For 11 crystals of space group Pm-3m, the elastic constant C44, density and Young's modulus were calculated with WC, using SIESTA 5.4.2, and the results are collected in the following table.

| crystal | C44 (GPa) | density (g/cm³) | Young's modulus (GPa) |
|---|---|---|---|
| Sc3TiN4 | 182.2 | 4.65 | 437.17 |
| Ti3NbN4 | 156.4 | 6.22 | 496.28 |
| YIn3N4 | 112.5 | 7.60 | 256.94 |
| Ca3SbN | 54.7 | 3.82 | 128.55 |
| Ca3AsN | 51.6 | 3.32 | 132.28 |
| Sr3SnO | 42.7 | 5.00 | 96.97 |
| As | 25.3 | 6.12 | 107.08 |
| LaSc3B | 25.2 | 4.25 | 85.29 |
| Ge | 9.3 | 6.16 | 61.95 |
| Na3SI | 8.7 | 2.57 | 30.94 |
| Sn | 3.1 | 6.94 | 39.21 |

The Young's modulus and the density show no discernible correlation here.